Calculated band gaps of crystals that contain nitrogen

We calculated the band gaps of 15 crystals that contain nitrogen with G0W0@PBE in VASP and give the results in the table. All structures used here come from an earlier relaxation with PBE. The column for mean atomic mass is taken from the formula alone.

| crystal | structure | band gap (eV) | mean atomic mass (u) |
|---|---|---|---|
| YAlN2 | R-3m | 1.530 | 36.0 |
| Al2InN3 | Imm2 | 2.773 | 35.1 |
| TiSi2GeN4O2 | P1 | 4.760 | 26.5 |
| InBN2 | R3m | 1.515 | 38.4 |
| InAlN2 | P4/mmm | 2.062 | 42.5 |
| Sc2AlN3 | I-4m2 | 3.171 | 26.5 |
| SnPN3 | Amm2 | 2.470 | 38.3 |
| SiSnN2O | Cc | 3.795 | 38.2 |
| ScAl2InN4 | Cmmm | 2.619 | 33.7 |
| GaAlN2 | R-3m | 3.377 | 31.2 |
| BN | wurtzite | 6.747 | 12.4 |
| GaAl3N4 | P-43m | 4.719 | 25.8 |
| Al3BN4 | P-43m | 4.631 | 18.5 |
| AlB3N4 | P3m1 | 5.057 | 14.4 |
| ScInPN | P3m1 | 1.693 | 51.2 |

The band gap is largest for BN (6.747 eV) and smallest for InBN2 (1.515 eV). On the whole, the band gap falls as the mean atomic mass rises: where the mean atomic mass is higher, the band gap tends to be smaller. One case against the tendency: SiSnN2O has a mean atomic mass of 38.2 u and ScAl2InN4 one of 33.7 u, but the band gap of SiSnN2O (3.795 eV) is larger than that of ScAl2InN4 (2.619 eV). The tendency also breaks for TiSi2GeN4O2 and Al3BN4. The mean atomic mass is higher for TiSi2GeN4O2 (26.5 u) than for Al3BN4 (18.5 u), yet the band gap is larger for TiSi2GeN4O2 (4.760 eV) than for Al3BN4 (4.631 eV). Averaged over the 5 crystals that contain indium, the band gap is 2.132 eV. Over the rest it is 4.026 eV. With a mean atomic mass of 38.4 u for InBN2 and 38.2 u for SiSnN2O, the two are close in mean atomic mass. Their band gaps, 1.515 eV and 3.795 eV, are not.